Ionisation energy and band gap of films that contain lead

Table below has 12 films that contain lead. Columns: ionisation energy and band gap. All values calculated with r2SCAN in VASP. Before these runs, all structures were relaxed with PBEsol.

| crystal | crystal structure | film | ionisation energy (eV) | band gap (eV) |
|---|---|---|---|---|
| CsPbI3(010) | Pnma | 7.1 Å | 6.1 | 2.84 |
| ZnPbS2(010) | Cm | 3.7 Å | 5.7 | 2.94 |
| SnPbSeS(11-20) | P3m1 | 4.1 Å | 5.0 | 1.68 |
| Pb5TeSe4(110) | C2/m | 8.2 Å | 4.8 | 1.23 |
| Pb5SeS4(11-20) | R-3m | 8.4 Å | 4.8 | 1.52 |
| SnPbTeSe(11-20) | R3m | 4.4 Å | 4.8 | 1.29 |
| Pb2SeS(11-20) | P3m1 | 5.0 Å | 4.7 | 2.02 |
| PbTe(001) | rock salt | 16.1 Å | 4.6 | 1.08 |
| SnPbTeS(11-20) | R3m | 8.6 Å | 4.6 | 1.05 |
| SnPb2S3(100) | Immm | 8.3 Å | 4.5 | 1.25 |
| PbSe(001) | rock salt | 15.3 Å | 4.5 | 0.91 |
| YbPbTe2(001) | – | 12 Å, Pb at the surface | 4.3 | 0.90 |

CsPbI3(010) has the highest ionisation energy in the table, 6.1 eV. YbPbTe2(001) has the lowest, 4.3 eV. Trend: higher ionisation energy, larger band gap. It holds for most rows, not all. Compare Pb5TeSe4(110) and Pb2SeS(11-20). Pb5TeSe4(110) has the higher ionisation energy, 4.8 eV against 4.7 eV. But its band gap is smaller, 1.23 eV against 2.02 eV.